### Minimum direct gaps of crystals that contain phosphorus

We look at 10 crystals that contain phosphorus. The table gives their minimum direct gaps. The values were calculated in GPAW 26.7.0 with HSE06@PBE. The crystal structures were relaxed beforehand with PBE. The mean atomic mass does not come from the calculations. It is found from the formula alone.

```
crystal       structure  mean atomic mass (u)  minimum direct gap (eV)
B6PN5                Cm                 13.82                    3.093
GaBPN               R3m                 31.38                    1.532
Li2ZnCdP2           R3m                 42.27                    1.617
Al3As2P            P3m1                 43.63                    2.741
Zn3P2              Ia-3                 51.62                    1.037
Ga6AsP5              R3                 54.01                    1.869
Mg2Cd2P2BrCl         C2                 56.34                    2.700
Ga2InP3          Cmc2_1                 57.86                    1.796
AlGa4As4P            Cm                 63.65                    1.456
Li3PTe4           I-42m                 70.27                    1.762
```

B6PN5 has the largest minimum direct gap in the table, 3.093 eV. The smallest minimum direct gap belongs to Zn3P2, with 1.037 eV. The minimum direct gap and the mean atomic mass show no clear relation in this table.